# Table of net spin moment per atom, density of states near the Fermi level and degree of spin polarisation near the Fermi level for crystals that contain cobalt

Ran 18 crystals that contain cobalt in GPAW with LDA. The table lists the resulting net spin moment per atom, density of states near the Fermi level and degree of spin polarisation near the Fermi level. Note on geometry. Relaxed earlier with PBEsol, a different method.

| crystal | net moment per atom (μB) | DOS within 0.2 eV of the Fermi level (states/eV per atom) | degree of spin polarisation (%) |
|---|---|---|---|
| Co3IrSi4 (Pm) | 0.014 | 0.47 | 8.8 |
| CoSi (CsCl type) | 0.145 | 0.98 | 37.8 |
| CeCoRu (Imma) | 0.153 | 1.51 | 26.9 |
| CoCu4Ag (Pm) | 0.216 | 0.60 | 50.0 |
| In2CoNi2 (P3m1) | 0.253 | 1.26 | 56.6 |
| CoCu2Ag (Pmm2) | 0.366 | 0.89 | 60.8 |
| Co3Ni3Ru2 (P-4m2) | 0.487 | 1.62 | 6.9 |
| FeCo2NiB2 (Cm) | 0.538 | 1.11 | 42.6 |
| Co2AgIr (Pmm2) | 0.944 | 1.18 | 36.5 |
| LaCo5 (P6/mmm) | 1.070 | 1.70 | 70.4 |
| Co3Pd (P-6m2) | 1.304 | 1.00 | 64.1 |
| AlFe2Co (P4/mmm) | 1.318 | 0.99 | 48.8 |
| Fe2Co3Pt3 (Fmmm) | 1.444 | 0.93 | 43.3 |
| FeCo2Pd (P2_1/m) | 1.532 | 1.12 | 62.1 |
| FeCoPd (I4mm) | 1.556 | 0.98 | 58.0 |
| FeCo3 (Cu3Au type) | 1.724 | 1.33 | 35.1 |
| Fe3Co4Pd (Pm) | 1.847 | 0.95 | 56.1 |
| Fe5Co4Pd (P4/m) | 2.046 | 1.04 | 69.2 |

In this table, density of states near the Fermi level does not track net spin moment per atom in any visible way.